The table lists the substitution energy and distance to the site's neighbours of 11 arsenic-doped crystals, calculated with PBE+D3(BJ) in GPAW.

| crystal | crystal structure | defect | substitution energy (eV) | mean distance to neighbours (Å) |
|---|---|---|---|---|
| Se | P3_121 | As-doped, cell of 27 atoms | 0.225 | 2.4744 |
| WMoTe2S2 | P3m1 | As-doped, cell of 36 atoms | 0.251 | 2.5689 |
| WSnSeS3 | P3m1 | As-doped, −1% biaxial strain in the (0001) plane, cell of 24 atoms | 1.338 | 2.5818 |
| GaIn3Se3S | P3m1 | As-doped, cell of 32 atoms | 1.361 | 2.4621 |
| Mo2TeSeS2 | P3m1 | As-doped, cell of 24 atoms | 1.409 | 2.5383 |
| NbWTe2Se2 | P3m1 | As-doped, cell of 24 atoms | 1.433 | 2.5451 |
| InSe | R3m | As-doped, cell of 28 atoms | 1.494 | 2.6125 |
| MoTeS | P-3m1 | As-doped, cell of 24 atoms | 1.536 | 2.5293 |
| WMoTeS3 | P-6m2 | As-doped, cell of 36 atoms | 1.714 | 2.5404 |
| MoS2 | P6_3/mmc | As-doped, +1.5% biaxial strain in the (0001) plane, cell of 24 atoms | 1.876 | 2.5291 |
| GaInSeS | P3m1 | As-doped, cell of 32 atoms | 2.067 | 2.5723 |

The highest and lowest values of the substitution energy are those of As-doped GaInSeS (2.067 eV) and As-doped Se (0.225 eV). The values show no systematic dependence of the substitution energy on the distance to the site's neighbours. As-doped WMoTe2S2 and As-doped GaInSeS have nearly the same distance to the site's neighbours (2.5689 Å and 2.5723 Å) but clearly different values of substitution energy (0.251 eV and 2.067 eV). The defects considered are neutral. Their energies are given with respect to exchange of atoms with the pure elements.